### The density of states near the Fermi level, net spin moment per atom and degree of spin polarisation near the Fermi level of crystals that contain cobalt

What follows is a table of density of states near the Fermi level, net spin moment per atom and degree of spin polarisation near the Fermi level for 11 crystals that contain cobalt, all of it calculated with RPBE in SIESTA 5.4.2.

| crystal | structure | DOS within 0.2 eV of the Fermi level (states/eV per atom) | net moment per atom (μB) | degree of spin polarisation (%) |
|---|---|---|---|---|
| ZrCoF6 | Fm-3m | 0.913 | 0.38 | 100 |
| MnCoO2 | R-3m | 0.948 | 0.50 | 100 |
| Co3Cu | Cmmm | 1.203 | 1.29 | 73 |
| CoAg | WC type | 0.979 | 0.92 | 71 |
| AlCoAgIr | F-43m | 1.167 | 0.36 | 70 |
| Co4AgRh | P-6 | 0.866 | 1.34 | 68 |
| CoPtSi | Pm | 0.712 | 0.31 | 60 |
| BaCo2As2 | I4/mmm | 0.689 | 0.24 | 30 |
| Ta2Co | antifluorite | 1.120 | 0.27 | 22 |
| Co2Ni2PtSi3 | Pm | 0.696 | 0.19 | 22 |
| HfVCo4Si4 | Cmmm | 0.643 | 0.19 | 20 |

The degree of spin polarisation near the Fermi level barely separates CoAg (71 %) from AlCoAgIr (70 %). The net spin moment per atom does, at 0.92 μB against 0.36 μB. I see a general tendency for the net spin moment per atom to be larger when the degree of spin polarisation near the Fermi level is higher. It is a tendency, not a law. The tendency does not hold for ZrCoF6 compared with Co4AgRh. Although the degree of spin polarisation near the Fermi level of ZrCoF6 is higher (100 % against 68 %), its net spin moment per atom, 0.38 μB, is smaller than the 1.34 μB of Co4AgRh.